Sulfur vacancies: calculated defect formation energy and density of states near the Fermi level

The following values of defect formation energy and density of states near the Fermi level for 12 sulfur vacancies are calculated, not measured. The calculations used PBEsol as implemented in VASP.

| crystal | crystal structure | defect | defect formation energy (eV) | DOS within 0.4 eV of the Fermi level (states/eV per atom) |
|---|---|---|---|---|
| Al2CuS4 | – | S vacancy (next to 3 Cu), sheet, cell of 27 atoms | 0.23 | 0.270 |
| Re3MoTe4S4 | R3m | S vacancy (next to 3 Re), cell of 23 atoms | 4.02 | 0.413 |
| MnS2 | Pa-3 | S vacancy, cell of 23 atoms | 2.41 | 0.785 |
| Pd4S | P-42_1c | S vacancy, cell of 39 atoms | 1.54 | 0.726 |
| Ti6SeS5 | P-6m2 | S vacancy (site 1 of 3), cell of 35 atoms | 4.35 | 0.661 |
| Pt3Se4S2 | C2/m | S vacancy, cell of 26 atoms | 1.94 | 0.297 |
| NiS | R3m | S vacancy, cell of 29 atoms | 0.97 | 0.555 |
| LiTa2S4 | – | S vacancy (6-fold site), sheet, cell of 27 atoms | 3.88 | 0.383 |
| NbWS4 | – | S vacancy (next to 2 Nb and 1 W), sheet, cell of 35 atoms | 2.91 | 0.458 |
| WS3 | Imma | S vacancy (3-fold site), cell of 31 atoms | 1.94 | 0.510 |
| Cd3Se2S | P-3m1 | S vacancy, cell of 23 atoms | 2.02 | 0.144 |
| Hf2S | P6_3/mmc | S vacancy, cell of 23 atoms | 1.06 | 0.482 |

In this table there is no clear relation between the density of states near the Fermi level and the defect formation energy. In terms of density of states near the Fermi level, the S vacancy in MnS2 comes top with 0.785 states/eV per atom and the S vacancy in Cd3Se2S bottom with 0.144 states/eV per atom. The energies listed are for neutral defects, and the atoms removed or added are exchanged with the pure elements.